### Films with (100) faces: mean nearest-neighbour distance, work function and surface energy

We calculated the mean nearest-neighbour distance, work function and surface energy of 17 films with (100) faces with PBEsol, using VASP. The results are given in the table.

```
crystal          crystal structure    film  mean nearest-neighbour distance (Å)  work function (eV)  surface energy (J/m²)
Pt2Si(100)                  I4/mmm   7.9 Å                                2.431               5.298                  1.854
TlAuSe2(100)                 I-4m2   5.5 Å                                2.603               4.883                  0.197
Ti2AlPt2As(100)             Pmn2_1   7.7 Å                                2.489               4.362                  1.985
TiW4(100)                     C2/m  12.8 Å                                2.616               4.500                  3.675
CeFeSi(100)                 P4/nmm   8.0 Å                                2.390               3.314                  1.577
TaWO4(100)                    Cmmm   7.0 Å                                1.958               5.016                  1.504
Pd4SiGe(100)                  C2/m  13.2 Å                                2.434               4.606                  1.103
Al2NiCu(100)                  Imm2   4.1 Å                                2.421               4.571                  1.775
Fe2As(100)                  P4/nmm   7.1 Å                                2.398               4.628                  1.757
MnP(100)                      Pnma  10.3 Å                                2.254               4.897                  2.897
InPd2Sb(100)                Pmn2_1   7.9 Å                                2.632               4.527                  1.116
Ru2AsP(100)                 Pmn2_1   8.0 Å                                2.330               4.850                  1.587
NbVN2(100)                    Imm2   7.1 Å                                2.042               4.103                  3.255
Al3Cu2Ag(100)                   C2   9.1 Å                                2.600               4.482                  0.704
AgAuPdSn(100)               Pmn2_1   4.7 Å                                2.794               4.572                  0.913
CuAg2Sn(100)                Pmn2_1   9.2 Å                                2.769               4.519                  0.805
WMo3(100)                     C2/m   8.9 Å                                2.644               4.735                  3.231
```

The largest work function in the table is that of Pt2Si(100), 5.298 eV. The smallest is that of CeFeSi(100), 3.314 eV. Across the table, the work function does not predict the mean nearest-neighbour distance in any clear way.